# Computed minimum direct gaps for crystals of space group P-3m1

For 8 crystals of space group P-3m1, the table gives the minimum direct gaps obtained from GLLB-SC calculations in GPAW 26.7.0. All calculations start from structures previously relaxed with PBEsol. The column of mean atomic mass needs no calculation, since it follows from the formula.

| crystal | minimum direct gap (eV) | mean atomic mass (u) |
|---|---|---|
| YAl2N3 | 2.7 | 31 |
| Ca2NCl | 4.7 | 32 |
| YInN2 | 2.1 | 58 |
| Ba3SrNb2O9 | 5.7 | 55 |
| Al2BN3 | 6.0 | 18 |
| Pb2SeS | 2.2 | 131 |
| Mg3Sb2 | 1.9 | 63 |
| Sc2InN3 | 3.6 | 41 |

Taken over the whole table, a lower mean atomic mass is mostly found together with a larger minimum direct gap. Compare Ba3SrNb2O9 and YAl2N3. Although the minimum direct gap of Ba3SrNb2O9 is larger (5.7 eV against 2.7 eV), its mean atomic mass (55 u) is higher than the 31 u of YAl2N3.